Table of elastic constant C13, formation energy, elastic constant C33 and effective electron mass for crystals of four elements

This table holds calculated values for 7 crystals of four elements. It gives their elastic constant C13, formation energy, elastic constant C33 and effective electron mass. PBEsol in VASP was used.

```
crystal             C13 (GPa)  formation energy (eV/atom)  C33 (GPa)  electron mass (mₑ)
ScNbGe2O8 (I-4m2)      141.21                       -2.41     447.38                1.57
NaSn2BiO6 (R3)          73.92                       -1.64     176.12                1.02
La2LuScO6 (P-6m2)       99.46                       -3.55     204.19                1.00
Mg6WTeO12 (R-3)         89.58                       -2.43     209.85                0.69
MgScGaO4 (R3m)         117.21                       -2.79     239.77                0.41
ZnAl2SiAs4 (I-42m)      55.39                       -0.30     110.76                0.37
MgZn2CdS4 (P3m1)        46.54                       -0.89     120.54                0.18
```

The largest value of the elastic constant C33 is 447.38 GPa, for ScNbGe2O8. The smallest is 110.76 GPa, for ZnAl2SiAs4. Crystals with a higher elastic constant C13 mostly have a higher elastic constant C33. Compare La2LuScO6 and Mg6WTeO12. La2LuScO6 has a higher elastic constant C13, 99.46 GPa against 89.58 GPa. Yet its elastic constant C33 is lower, 204.19 GPa against 209.85 GPa.